This memo covers 6 films that contain hafnium. For each one the table gives the ionisation energy, minimum direct gap and electron affinity, calculated with HSEsol in VASP. The geometries come from an earlier relaxation with PBE.

```
crystal         crystal structure                    film  ionisation energy (eV)  minimum direct gap (eV)  electron affinity (eV)
CaHfTeO2(100)                I4mm                   3.8 Å                   4.866                    2.420                    2.45
Hf2Sn3O10(110)                  –  7 Å, Hf at the surface                   7.289                    3.118                    4.17
HfNF(100)                  Pmn2_1                   5.0 Å                   6.655                    3.215                    3.44
MgHf2O5(001)                 Cmcm                  10.5 Å                   6.614                    5.224                    1.65
HfO2(001)                  rutile                   6.4 Å                   7.641                    5.688                    1.98
HfTiO4(100)                Pmn2_1                   3.9 Å                   8.739                    5.896                    2.86
```

Minimum direct gap and ionisation energy broadly move together. Most crystals with a larger minimum direct gap also have a higher ionisation energy. Not every crystal fits. Compared with Hf2Sn3O10(110), MgHf2O5(001) has a larger minimum direct gap (5.224 eV versus 3.118 eV) but a lower ionisation energy (6.614 eV versus 7.289 eV).